For 12 crystals of space group Pm that contain arsenic, the density, formation energy and volume per atom were calculated at the PET-MAD-S 1.6 level using UPET 0.3.1. The results are collected in the following table. The mean atomic mass is not a result of the calculations. It follows directly from the chemical formula.

| crystal | density (g/cm³) | formation energy (eV/atom) | volume per atom (Å³) | mean atomic mass (u) |
|---|---|---|---|---|
| Zr2As3PS12 | 2.8 | −0.66 | 26.772 | 45.7 |
| Al4Sb2AsP | 3.7 | −0.43 | 25.337 | 57.2 |
| Cu4BiAsP2S4 | 5.2 | −0.24 | 19.540 | 60.7 |
| Cu4BiAs2PS4 | 5.3 | −0.24 | 19.978 | 64.4 |
| AuB3As3 | 5.8 | 0.37 | 18.436 | 64.9 |
| Al2In2SbAsP2 | 4.4 | −0.39 | 25.843 | 67.8 |
| AlGa2InAs4 | 5.0 | −0.44 | 24.215 | 72.6 |
| Ga5Sb2AsP2 | 5.0 | −0.33 | 24.011 | 72.9 |
| Ga4Sb2AsP | 5.2 | −0.32 | 24.945 | 78.5 |
| Ga4In6Sb3AsP6 | 5.0 | −0.30 | 26.356 | 79.7 |
| GaIn7As8 | 5.5 | −0.38 | 27.691 | 92.1 |
| In4Sb2AsP | 5.5 | −0.28 | 30.712 | 101.1 |

The formation energy ranges from −0.66 eV/atom for Zr2As3PS12 to 0.37 eV/atom for AuB3As3. A higher density mostly goes with a higher formation energy in this table. An exception: GaIn7As8 has a higher density than Cu4BiAsP2S4 (5.5 g/cm³ and 5.2 g/cm³), but the formation energy of GaIn7As8, −0.38 eV/atom, is lower than that of Cu4BiAsP2S4, −0.24 eV/atom. A further exception is AlGa2InAs4. Its density is higher than that of Al2In2SbAsP2 (5.0 g/cm³ against 4.4 g/cm³), yet its formation energy is lower (−0.44 eV/atom against −0.39 eV/atom). Consider Al4Sb2AsP −0.43 eV/atom, Ga4Sb2AsP −0.32 eV/atom, In4Sb2AsP −0.28 eV/atom. Only one element is exchanged, each time for the next one down the group, and the formation energy rises every time.